Table of net spin moments per atom for crystals that contain thallium

This table holds calculated net spin moments per atom for 9 crystals that contain thallium. The method was r2SCAN, run in VASP 6.6.1. Relaxation of the structures was done first, with PBE+U. The mean atomic mass is not a calculated result. It follows from the formula.

| crystal | structure | mean atomic mass (u) | net moment per atom (μB) |
|---|---|---|---|
| Mn4TlSbO9 | C2/m | 46 | 0.93 |
| MnTl3Ag2F9 | Pmc2_1 | 70 | 0.20 |
| GaTlNiF6 | P-31c | 50 | 0.00 |
| CrTlSe2O8 | C2/m | 45 | 0.25 |
| CsTlCoF6 | Imma | 57 | 0.00 |
| VTl2O3 | Pnma | 85 | 0.17 |
| Cr8TlO13 | R-3 | 38 | 1.04 |
| VMnTlF7 | Cmcm | 44 | 0.60 |
| ZnTl2FeF7 | Imma | 60 | 0.00 |

- The crystals that contain oxygen number 4. They have a mean net spin moment per atom of 0.60 μB. For the rest it is 0.16 μB.
- In most pairs of crystals, the one with the higher mean atomic mass has the smaller net spin moment per atom.
- Check MnTl3Ag2F9 and GaTlNiF6 for yourself. MnTl3Ag2F9 has the higher mean atomic mass (70 u, against 50 u for GaTlNiF6), yet its net spin moment per atom (0.20 μB) is larger than that of GaTlNiF6 (0.00 μB).
- VTl2O3 and CsTlCoF6 form another exception. VTl2O3 has the higher mean atomic mass, 85 u against 57 u. Its net spin moment per atom is nonetheless larger, 0.17 μB against 0.00 μB.